Density of states near the Fermi level, Fermi velocity and maximum atomic spin moment were calculated for 10 crystals that contain silver with r2SCAN in the unnamed plane-wave code and are collected below. Before the runs, all structures had been relaxed with PBEsol.

```
crystal           DOS within 0.2 eV of the Fermi level (states/eV per atom)  mean Fermi velocity (×10⁵ m/s)  max. spin moment of an atom (μB)
CoCuAg (P3m1)                                                          0.59                            4.94                               2.0
CoCu2Ag (P-6m2)                                                        0.52                            5.43                               2.0
CoCuAgMo (F-43m)                                                       0.65                            2.85                               1.7
Co2CuAg (Cm)                                                           0.64                            3.65                               1.9
CoAg (WC type)                                                         0.47                            5.73                               2.0
PrScZnAg (P4mm)                                                        1.06                            2.72                               2.3
CoCu2Ag (P3m1)                                                         0.46                            5.74                               2.0
CoCuAg2 (P4/mmm)                                                       0.42                            5.62                               2.1
NiAg (I4_1/amd)                                                        1.01                            2.65                               0.6
CoAg (R-3m)                                                            0.52                            5.50                               2.0
```

Range of density of states near the Fermi level: from 0.42 states/eV per atom for CoCuAg2 to 1.06 states/eV per atom for PrScZnAg. Crystals with a higher density of states near the Fermi level mostly have a lower Fermi velocity. CoAg (WC type) vs CoCuAg2: the density of states near the Fermi level of CoAg (WC type) is higher (0.47 states/eV per atom vs 0.42 states/eV per atom), its Fermi velocity higher (5.73 ×10⁵ m/s vs 5.62 ×10⁵ m/s). Contrary to the trend. The 6 crystals that contain copper average 0.55 states/eV per atom in density of states near the Fermi level. The others average 0.77 states/eV per atom.